## Volume per atom, band gap and density of crystals of space group P2/c

This table gives calculated values of the volume per atom, band gap and density for 14 crystals of space group P2/c. All calculations were carried out with r2SCAN in the unnamed code.

```
crystal	volume per atom (Å³)	band gap (eV)	density (g/cm³)
LuTaO4	11.9	4.6	9.8
TaBiO4	13.3	3.1	9.4
GdTaO4	12.6	4.5	8.8
TiTaV2C4	9.8	0.0	8.0
CaCuAuSn2	22.8	0.0	7.8
LuNbO4	11.8	3.8	7.8
NbTlO4	12.8	2.6	7.8
LaTaO4	13.8	4.4	7.7
NbMoAs4	17.6	0.0	7.7
MgWO4	10.9	3.8	6.9
Mg2ZnPb2	25.6	0.0	6.8
NbInO4	12.1	3.8	6.2
NbGaO4	10.6	3.6	5.9
SnSiO3	13.3	2.8	4.9
```

In this table there is no clear relation between the density and the band gap. For the 5 crystals that contain tantalum, the mean density comes to 8.7 g/cm³. For all other crystals it is 6.9 g/cm³.